### Lattice parameters a across crystals of the CsCl type

We calculate the lattice parameters a of 9 crystals of the CsCl type with r2SCAN, running VASP, and collect the results in this table. The mean atomic mass column needs only the formula of each crystal, not a calculation.

| crystal | mean atomic mass (u) | a (Å) |
|---|---|---|
| CsAs | 103.92 | 4.274 |
| LuHg | 187.78 | 3.625 |
| InSe | 96.90 | 3.596 |
| NbSi | 60.50 | 3.184 |
| TiAl | 37.42 | 3.175 |
| NiCl | 47.07 | 3.051 |
| LiW | 95.39 | 2.984 |
| SiC | 20.05 | 2.621 |
| AlN | 20.49 | 2.583 |

CsAs has the largest lattice parameter a in the table, at 4.274 Å, and AlN has the smallest, at 2.583 Å. The mean atomic mass and the lattice parameter a tend to rise together: a higher mean atomic mass usually comes with a larger lattice parameter a. The tendency does not hold for LiW and TiAl. Although LiW has a higher mean atomic mass (95.39 u, against 37.42 u for TiAl), its lattice parameter a of 2.984 Å is smaller than the 3.175 Å of TiAl.